### Point defects in crystals that contain silicon: distance to the site's neighbours and change in volume per atom

Below are distance to the site's neighbours and change in volume per atom of 17 point defects in crystals that contain silicon. None of the values is measured. They were computed in SevenNet with SevenNet-l3i5.

```
crystal      crystal structure                                                                defect  mean distance to neighbours (Å)  change in volume (%)
TiPt3Si4                    Pm                                            As-doped, cell of 32 atoms                            2.705                  0.83
CoNi3Si2Ge2                 Pm                                                              12.5% Ga                            2.435                  0.13
SiC                zinc blende                                            Sb-doped, cell of 32 atoms                            2.093                  3.07
Ni2PdPtSi4                  Pm                                            Co-doped, cell of 32 atoms                            2.506                 -1.68
Ti2TaSiC2                P-6m2                                                                 25% W                            2.201                  0.45
SiGePbC                   P3m1                                                                25% Sb                            2.595                  4.96
Si3Ge5Sn2                  R3m                                                              16.7% Ga                            2.476                 -1.32
TiSiC2                    P3m1                                                              16.7% In                            2.190                  3.58
Ta2W3Si8Ge2               Fmm2                                                                25% Ga                            2.689                 -0.13
Co3IrSi3Ge                  R3                                            Ru-doped, cell of 32 atoms                            2.627                 -0.30
SiO2                        C2                                             P-doped, cell of 24 atoms                            2.205                  0.38
SiGe3O8                    R-3                                            Al-doped, cell of 24 atoms                            1.973                  0.43
Si10GeC                     Cm                                             P-doped, cell of 36 atoms                            2.394                 -0.35
ZnAg2SiS4                   Pc                                            Sb-doped, cell of 32 atoms                            2.443                  2.80
Si8GeC7                     Pm                                                               12.5% P                            1.929                 -0.47
SiGe2                     P3m1  Al-doped, +4.5% biaxial strain in the (0001) plane, cell of 24 atoms                            2.535                  0.51
WMoSi4                I4_1/amd                                             V-doped, cell of 24 atoms                            2.603                 -0.77
```

There is no clear pattern between the distance to the site's neighbours and the change in volume per atom in this data. A mean distance to the site's neighbours of 2.234 Å holds for the 6 crystals that contain carbon. The remaining ones average 2.472 Å. Ti2TaSiC2 with 25% W and TiSiC2 with 16.7% In have nearly the same distance to the site's neighbours: 2.201 Å and 2.190 Å. Their changes in volume per atom differ clearly: 0.45 % and 3.58 %. For distance to the site's neighbours, As-doped TiPt3Si4 leads with 2.705 Å. Si8GeC7 with 12.5% P comes last with 1.929 Å.